The table lists the density of states near the Fermi level and Fermi velocity of 12 crystals of two elements, as calculated with MVS in VASP. Structures relaxed beforehand with r2SCAN were used. Values of the mean atomic mass derive from the formula rather than from the calculations.

| crystal | mean atomic mass (u) | DOS within 0.2 eV of the Fermi level (states/eV per atom) | mean Fermi velocity (×10⁵ m/s) |
|---|---|---|---|
| InPd (CsCl type) | 110.6 | 0.3 | 11.351 |
| Ga2Pd (antifluorite) | 82.0 | 0.3 | 11.961 |
| GaFe3 (Cu3Au type) | 59.3 | 0.5 | 3.264 |
| In2Pd (antifluorite) | 112.0 | 0.4 | 12.445 |
| InAg3 (Cu3Au type) | 109.6 | 0.3 | 12.955 |
| AlNi (CsCl type) | 42.8 | 0.4 | 7.056 |
| GaRu3 (Cu3Au type) | 93.2 | 1.3 | 2.989 |
| AuSn (NiAs type) | 157.8 | 0.3 | 12.204 |
| Al2Pd (antifluorite) | 53.5 | 0.4 | 11.145 |
| Mn3Ga (Cu3Au type) | 58.6 | 0.9 | 2.425 |
| Ni3Pt (Cu3Au type) | 92.8 | 1.4 | 2.834 |
| PdSi2 (fluorite) | 54.2 | 0.3 | 8.040 |

Among the crystals listed, the Fermi velocity is highest for InAg3 at 12.955 ×10⁵ m/s and lowest for Mn3Ga at 2.425 ×10⁵ m/s. A tendency is seen for the Fermi velocity to be lower in crystals whose density of states near the Fermi level is higher.

This does not hold for In2Pd and PdSi2. The density of states near the Fermi level of In2Pd is higher, 0.4 states/eV per atom against 0.3 states/eV per atom, while its Fermi velocity is higher, 12.445 ×10⁵ m/s against 8.040 ×10⁵ m/s. The series Al2Pd 11.145 ×10⁵ m/s, Ga2Pd 11.961 ×10⁵ m/s, In2Pd 12.445 ×10⁵ m/s follows one element down its group, and the Fermi velocity is higher at each step. For the 5 crystals that belong to the Cu3Au type, the Fermi velocity averages 4.893 ×10⁵ m/s. The remaining crystals average 10.600 ×10⁵ m/s.